Crystals that contain arsenic: band gap, density and mean nearest-neighbour distance

Here are band gap, density and mean nearest-neighbour distance for 11 crystals that contain arsenic. All values come from r2SCAN calculations run in the unnamed code.

```
crystal               band gap (eV)  density (g/cm³)  mean nearest-neighbour distance (Å)
ScAlAsN (P3m1)                  1.3            3.702                                 2.08
Ga2AsP (R3m)                    1.5            4.745                                 2.38
AlGaAsP (Cm)                    1.8            3.897                                 2.39
GaIn3As2P2 (P-4m2)              0.6            5.072                                 2.53
TaWMoAs3 (P3m1)                 0.0           11.464                                 2.56
In5AsP4 (R3m)                   0.7            4.882                                 2.56
SrNiCuAs2 (I-4m2)               0.0            6.472                                 2.57
Al2Ga6In4Sb9As3 (Cm)            0.2            5.319                                 2.61
In6SbAs3P2 (Cm)                 0.2            5.317                                 2.61
Sr2TiTaNi2As4 (C222)            0.0            6.645                                 2.64
AlInSn4As2 (P-6m2)              0.0            6.196                                 2.85
```

Splitting the table: the 4 crystals that contain gallium average 1.0 eV in band gap, the rest 0.3 eV. Density and band gap tend to move in opposite directions here: where the density is higher, the band gap is mostly smaller. Compare Ga2AsP with ScAlAsN: density is 4.745 g/cm³ and 3.702 g/cm³, band gap is 1.5 eV and 1.3 eV. So Ga2AsP has the higher density but the larger band gap.